Crystals of space group Cm: minimum optical phonon frequency and shear modulus

The following table covers 11 crystals of space group Cm. The minimum optical phonon frequency and shear modulus given there were calculated in SevenNet with SevenNet-0.

| crystal | min. optical phonon at Γ (cm⁻¹) | shear modulus (GPa) |
|---|---|---|
| Au2HgSiTe3S | 14.35 | 4 |
| Hg5Se2S3 | 19.67 | 11 |
| CoNi2IrSi8 | 26.78 | 12 |
| AlGaInSb3 | 48.83 | 14 |
| Ge3SnTe3Se | 47.09 | 16 |
| ScAlGaInS6 | 62.44 | 21 |
| Al2GaAsP2 | 68.80 | 33 |
| TaW3Mo3 | 55.55 | 39 |
| Lu2HfSiO7 | 77.46 | 46 |
| Zn3In2GeO8 | 76.02 | 47 |
| W2MoSi3Ge3 | 68.01 | 54 |

Crystals with a higher minimum optical phonon frequency tend, on the whole, to have a higher shear modulus as well. This does not hold for Lu2HfSiO7 and W2MoSi3Ge3. The minimum optical phonon frequency of Lu2HfSiO7 is higher, at 77.46 cm⁻¹ against 68.01 cm⁻¹, but its shear modulus is lower, at 46 GPa against 54 GPa.